**Phonon-limited electron mobility at 300 K and elastic constant C12 of crystals that contain magnesium from calculation**

The table lists 10 crystals that contain magnesium with their phonon-limited electron mobility at 300 K and elastic constant C12, calculated with PBEsol in Quantum ESPRESSO 7.5. For the mobility, the bands were fitted to HSE06 in VASP, and the electron–phonon couplings come from a GGA in Quantum ESPRESSO.

```
crystal                   electron mobility at 300 K (cm²/(V s))  C12 (GPa)
MgSe (rock salt)                                             148       34.0
MgZnSe2 (R-3m)                                               173       52.7
MgZn2O3 (P3m1)                                               210      109.8
Mg2TeS (P-4m2)                                               215       28.4
MgZnO2 (P-6m2)                                               218      138.0
Mg3ZnO4 (P4/mmm)                                             244       66.1
Mg3ZnO4 (I4/mmm)                                             248      105.2
MgCdSeS (R3m)                                                289       43.8
MgCdSe2 (P3m1)                                               392       42.5
KMgH3 (cubic perovskite)                                     885       18.8
```

The phonon-limited electron mobility at 300 K and the elastic constant C12 vary here without a clear connection. Of all entries, MgZnO2 has the highest elastic constant C12 (138.0 GPa) and KMgH3 has the lowest (18.8 GPa).